## Debye temperature, elastic constant C44 and mean nearest-neighbour distance across a set of crystals of two elements

These 12 crystals of two elements are listed with their Debye temperature, elastic constant C44 and mean nearest-neighbour distance, which we calculated with SevenNet-l3i5+D3(BJ) in SevenNet. The formula alone gives the mean atomic mass. It does not depend on the calculations.

```json
[
  {"crystal": "BAs", "structure": "zinc blende", "elastic Debye temperature (K)": 466, "C44 (GPa)": 69.8, "mean atomic mass (u)": 42.87, "mean nearest-neighbour distance (Å)": 2.067},
  {"crystal": "SrO", "structure": "rock salt", "elastic Debye temperature (K)": 433, "C44 (GPa)": 50.7, "mean atomic mass (u)": 51.81, "mean nearest-neighbour distance (Å)": 2.580},
  {"crystal": "Mg3As2", "structure": "P-3m1", "elastic Debye temperature (K)": 313, "C44 (GPa)": 28.6, "mean atomic mass (u)": 44.55, "mean nearest-neighbour distance (Å)": 2.647},
  {"crystal": "ZrO2", "structure": "P4_2/nmc", "elastic Debye temperature (K)": 478, "C44 (GPa)": 25.2, "mean atomic mass (u)": 41.07, "mean nearest-neighbour distance (Å)": 2.095},
  {"crystal": "SrS", "structure": "rock salt", "elastic Debye temperature (K)": 307, "C44 (GPa)": 20.5, "mean atomic mass (u)": 59.84, "mean nearest-neighbour distance (Å)": 2.995},
  {"crystal": "Sc2Te3", "structure": "R-3m", "elastic Debye temperature (K)": 190, "C44 (GPa)": 19.0, "mean atomic mass (u)": 94.54, "mean nearest-neighbour distance (Å)": 2.861},
  {"crystal": "InAs", "structure": "wurtzite", "elastic Debye temperature (K)": 212, "C44 (GPa)": 18.7, "mean atomic mass (u)": 94.87, "mean nearest-neighbour distance (Å)": 2.642},
  {"crystal": "Mg3Sb2", "structure": "P-3m1", "elastic Debye temperature (K)": 214, "C44 (GPa)": 16.7, "mean atomic mass (u)": 63.29, "mean nearest-neighbour distance (Å)": 2.858},
  {"crystal": "SrSe", "structure": "rock salt", "elastic Debye temperature (K)": 237, "C44 (GPa)": 15.1, "mean atomic mass (u)": 83.30, "mean nearest-neighbour distance (Å)": 3.110},
  {"crystal": "Mg3Bi2", "structure": "P-3m1", "elastic Debye temperature (K)": 144, "C44 (GPa)": 13.3, "mean atomic mass (u)": 98.17, "mean nearest-neighbour distance (Å)": 2.948},
  {"crystal": "As2O3", "structure": "Fd-3m", "elastic Debye temperature (K)": 199, "C44 (GPa)": 11.1, "mean atomic mass (u)": 39.57, "mean nearest-neighbour distance (Å)": 1.832},
  {"crystal": "SrTe", "structure": "rock salt", "elastic Debye temperature (K)": 184, "C44 (GPa)": 10.1, "mean atomic mass (u)": 107.61, "mean nearest-neighbour distance (Å)": 3.310}
]
```

Looking at Debye temperature, the range runs from 144 K for Mg3Bi2 up to 478 K for ZrO2. Crystals with a higher elastic constant C44 tend to have a higher Debye temperature as well, though not in every case. Compare Sc2Te3 and SrSe. The elastic constant C44 of Sc2Te3 is higher (19.0 GPa against 15.1 GPa), but its Debye temperature is lower (190 K against 237 K). The same thing happens with SrO and ZrO2. SrO has the higher elastic constant C44 of the two, 50.7 GPa compared with 25.2 GPa, and still its Debye temperature of 433 K is lower than that of ZrO2, which is 478 K. Moving down the group, the Debye temperature drops step by step: SrO 433 K, SrS 307 K, SrSe 237 K, SrTe 184 K.